**Calculated density of states near the Fermi level, mean nearest-neighbour distance and formation energy for crystals that contain platinum**

Recorded below are the density of states near the Fermi level, mean nearest-neighbour distance and formation energy of 14 crystals that contain platinum. Every value was calculated with LDA using SIESTA 5.4.2.

```json
[
  {"crystal": "Pt2Ir2SiGe3", "structure": "Pm", "DOS within 0.2 eV of the Fermi level (states/eV per atom)": 0.15, "mean nearest-neighbour distance (Å)": 2.443, "formation energy (eV/atom)": -0.49},
  {"crystal": "PdPtSi", "structure": "P-62m", "DOS within 0.2 eV of the Fermi level (states/eV per atom)": 0.17, "mean nearest-neighbour distance (Å)": 2.425, "formation energy (eV/atom)": -0.77},
  {"crystal": "Pd2PtIrSi4", "structure": "Pm", "DOS within 0.2 eV of the Fermi level (states/eV per atom)": 0.22, "mean nearest-neighbour distance (Å)": 2.400, "formation energy (eV/atom)": -0.71},
  {"crystal": "PtIr2RuSi4", "structure": "Pm", "DOS within 0.2 eV of the Fermi level (states/eV per atom)": 0.25, "mean nearest-neighbour distance (Å)": 2.398, "formation energy (eV/atom)": -0.71},
  {"crystal": "NiPtSiGe", "structure": "Pmc2_1", "DOS within 0.2 eV of the Fermi level (states/eV per atom)": 0.25, "mean nearest-neighbour distance (Å)": 2.326, "formation energy (eV/atom)": -0.48},
  {"crystal": "NiPt3Si4", "structure": "Pm", "DOS within 0.2 eV of the Fermi level (states/eV per atom)": 0.26, "mean nearest-neighbour distance (Å)": 2.359, "formation energy (eV/atom)": -0.68},
  {"crystal": "NiPtSi2", "structure": "Pmn2_1", "DOS within 0.2 eV of the Fermi level (states/eV per atom)": 0.27, "mean nearest-neighbour distance (Å)": 2.329, "formation energy (eV/atom)": -0.64},
  {"crystal": "Co2PdPtSi4", "structure": "Pm", "DOS within 0.2 eV of the Fermi level (states/eV per atom)": 0.27, "mean nearest-neighbour distance (Å)": 2.280, "formation energy (eV/atom)": -0.68},
  {"crystal": "NiPdPt2Si4", "structure": "Pm", "DOS within 0.2 eV of the Fermi level (states/eV per atom)": 0.28, "mean nearest-neighbour distance (Å)": 2.360, "formation energy (eV/atom)": -0.67},
  {"crystal": "PtW2S6", "structure": "P3m1", "DOS within 0.2 eV of the Fermi level (states/eV per atom)": 0.37, "mean nearest-neighbour distance (Å)": 2.401, "formation energy (eV/atom)": -0.79},
  {"crystal": "AgPt", "structure": "WC type", "DOS within 0.2 eV of the Fermi level (states/eV per atom)": 0.38, "mean nearest-neighbour distance (Å)": 2.740, "formation energy (eV/atom)": -0.03},
  {"crystal": "ZrPt", "structure": "Cmcm", "DOS within 0.2 eV of the Fermi level (states/eV per atom)": 0.41, "mean nearest-neighbour distance (Å)": 2.731, "formation energy (eV/atom)": -1.11},
  {"crystal": "VPt", "structure": "P4/mmm", "DOS within 0.2 eV of the Fermi level (states/eV per atom)": 0.67, "mean nearest-neighbour distance (Å)": 2.652, "formation energy (eV/atom)": -0.59},
  {"crystal": "Pt3W", "structure": "I4/mmm", "DOS within 0.2 eV of the Fermi level (states/eV per atom)": 0.67, "mean nearest-neighbour distance (Å)": 2.723, "formation energy (eV/atom)": -0.29}
]
```

AgPt shows the highest formation energy in the table (-0.03 eV/atom), ZrPt the lowest (-1.11 eV/atom). Ordering the crystals by density of states near the Fermi level does not bring the formation energy into any recognisable order. Calculations such as these leave open whether all of the crystals can be produced. Some exist only on paper.